Values of minimum direct gap and electron affinity were computed with HSE06@PBE in GPAW 26.7.0 for 14 films with (110) faces. They are listed below. All structures used here had previously been relaxed with PBE.

| crystal | crystal structure | film | minimum direct gap (eV) | electron affinity (eV) |
|---|---|---|---|---|
| Na2Se(110) | antifluorite | 4.8 Å | 2.973 | 2.105 |
| Ba2AgSb(110) | Heusler | 11.8 Å | 0.791 | 2.469 |
| ZnSe(110) | zinc blende | 6.1 Å | 2.867 | 3.542 |
| ZrHfO4(110) | I4_1/a | 7.2 Å | 5.577 | 1.655 |
| SnS2(110) | I-42d | 8.7 Å | 2.622 | 4.736 |
| ZnBeO2(110) | I-42d | 7.6 Å | 4.552 | 3.339 |
| SiO2(110) | C222_1 | 13.2 Å | 3.473 | 4.414 |
| ZnCl2(110) | I-42d | 6.2 Å | 5.352 | 3.400 |
| MgHfN2(110) | I-42d | 6.9 Å | 2.250 | 2.366 |
| CdSe(110) | – | 13 Å, Se at the surface | 1.807 | 4.443 |
| LiInTe2(110) | I-42d | 9.2 Å | 2.382 | 3.697 |
| BN(110) | zinc blende | 10.3 Å | 4.615 | 3.600 |
| AlP(110) | zinc blende | 15.6 Å | 2.457 | 4.213 |
| SnSiO4(110) | I4_1/amd | 4.6 Å | 3.230 | 5.926 |

The minimum direct gap is largest for ZrHfO4(110) (5.577 eV) and smallest for Ba2AgSb(110) (0.791 eV). Comparing the minimum direct gap with the electron affinity for these crystals gives no clear relation. Separating the 4 crystals that contain oxygen from the others gives mean minimum direct gaps of 4.208 eV and 2.812 eV, respectively.